Crystals that contain lead: minimum direct gap and effective hole mass

Below are minimum direct gap and effective hole mass for 9 crystals that contain lead. The values come from PBE+D3(BJ) calculations run in Quantum ESPRESSO.

```
crystal	structure	minimum direct gap (eV)	hole mass (mₑ)
ZnPbTe2	P6_3mc	0.855	0.32
ZnPbSe2	R3m	0.760	0.39
SnPb3I8	P2/m	1.998	1.06
Pb2I3Br	P3m1	2.213	1.08
PbI2	R-3m	2.187	0.78
MgPb3I8	P2/m	2.547	1.02
HgPbSe2	R3m	0.741	0.47
SiPbI6	C2	0.820	0.84
SiPbCl6	C2	3.580	2.19
```

Sorting by effective hole mass brings out a trend. A larger effective hole mass generally means a larger minimum direct gap. Against the trend, HgPbSe2 has a larger effective hole mass than ZnPbTe2, 0.47 mₑ against 0.32 mₑ, and a minimum direct gap that is smaller, 0.741 eV against 0.855 eV. SiPbCl6 has the largest effective hole mass in the table, 2.19 mₑ. ZnPbTe2 has the smallest, 0.32 mₑ.